### Crystals of space group Pnnm: density, formation energy and band gap

The table lists density, formation energy and band gap for 17 crystals of space group Pnnm, calculated with r2SCAN in VASP 6.6.1. The mean atomic mass is derived from the formula rather than computed.

```json
[
  {"crystal": "RuBi2", "density (g/cm³)": 11.9, "formation energy (eV/atom)": 0.0877, "band gap (eV)": 0.00, "mean atomic mass (u)": 173.01},
  {"crystal": "LaAuTe2", "density (g/cm³)": 7.0, "formation energy (eV/atom)": -1.1512, "band gap (eV)": 1.71, "mean atomic mass (u)": 147.77},
  {"crystal": "OsSb2", "density (g/cm³)": 11.1, "formation energy (eV/atom)": -0.0838, "band gap (eV)": 0.49, "mean atomic mass (u)": 144.58},
  {"crystal": "WSb2", "density (g/cm³)": 10.3, "formation energy (eV/atom)": 0.4007, "band gap (eV)": 0.00, "mean atomic mass (u)": 142.45},
  {"crystal": "PtGe2", "density (g/cm³)": 10.6, "formation energy (eV/atom)": -0.3318, "band gap (eV)": 0.00, "mean atomic mass (u)": 113.45},
  {"crystal": "OsAs2", "density (g/cm³)": 11.0, "formation energy (eV/atom)": -0.3048, "band gap (eV)": 0.80, "mean atomic mass (u)": 113.36},
  {"crystal": "FeTe2", "density (g/cm³)": 8.1, "formation energy (eV/atom)": -0.0833, "band gap (eV)": 0.40, "mean atomic mass (u)": 103.68},
  {"crystal": "NiSb2", "density (g/cm³)": 7.9, "formation energy (eV/atom)": -0.2023, "band gap (eV)": 0.00, "mean atomic mass (u)": 100.74},
  {"crystal": "CaI2", "density (g/cm³)": 3.9, "formation energy (eV/atom)": -1.9868, "band gap (eV)": 3.98, "mean atomic mass (u)": 97.96},
  {"crystal": "OsP2", "density (g/cm³)": 9.4, "formation energy (eV/atom)": -0.6075, "band gap (eV)": 0.91, "mean atomic mass (u)": 84.06},
  {"crystal": "NiAs2", "density (g/cm³)": 7.1, "formation energy (eV/atom)": -0.2906, "band gap (eV)": 0.00, "mean atomic mass (u)": 69.51},
  {"crystal": "RuP2", "density (g/cm³)": 6.2, "formation energy (eV/atom)": -0.6885, "band gap (eV)": 0.63, "mean atomic mass (u)": 54.34},
  {"crystal": "CaCl2", "density (g/cm³)": 2.2, "formation energy (eV/atom)": -2.7194, "band gap (eV)": 6.06, "mean atomic mass (u)": 36.99},
  {"crystal": "AlS", "density (g/cm³)": 2.1, "formation energy (eV/atom)": -0.9862, "band gap (eV)": 2.13, "mean atomic mass (u)": 29.52},
  {"crystal": "GaHO2", "density (g/cm³)": 5.5, "formation energy (eV/atom)": -1.7208, "band gap (eV)": 4.19, "mean atomic mass (u)": 25.68},
  {"crystal": "CrB4", "density (g/cm³)": 4.3, "formation energy (eV/atom)": -0.2585, "band gap (eV)": 0.00, "mean atomic mass (u)": 19.05},
  {"crystal": "MgB2C2", "density (g/cm³)": 2.5, "formation energy (eV/atom)": -0.2773, "band gap (eV)": 1.60, "mean atomic mass (u)": 13.99}
]
```

Along OsP2 0.91 eV, OsAs2 0.80 eV, OsSb2 0.49 eV, where only one element changes down its group, the band gap falls at each step. Where the band gap is larger, the formation energy is mostly lower. Against this tendency, OsSb2 has a larger band gap than PtGe2 (0.49 eV against 0.00 eV) and still a higher formation energy (-0.0838 eV/atom against -0.3318 eV/atom).